**Calculated band gaps of crystals that contain fluorine**

Listed below are the band gaps of 12 crystals that contain fluorine, as calculated with LDA in Quantum ESPRESSO. The geometries come from an earlier relaxation with PBEsol. Unlike the other columns, the mean atomic mass was not calculated but taken from the formula.

```
crystal   structure  band gap (eV)  mean atomic mass (u)
KCr2TlF6      Fm-3m          0.000                  46.1
LiPtF6          R-3          0.000                  39.5
MgFeF4         Cmmm          0.000                  26.0
SrAgSF       P4/nmm          1.127                  61.6
CdPtF6          R-3          2.096                  52.7
Al4N3F3          C2          2.952                  20.7
ZnF2         rutile          3.347                  34.5
CdF2         P6_222          3.540                  50.1
BaBrF        P4/nmm          4.567                  78.7
MgZnF4         Cmmm          4.730                  27.6
CaZnF4         Cmmm          4.779                  30.2
KAlF4        P4/mbm          6.845                  23.7
```

Averaged over the 3 crystals that contain zinc, the band gap is 4.285 eV, against 2.347 eV for the rest. Knowing the band gap of a crystal here says little about its mean atomic mass.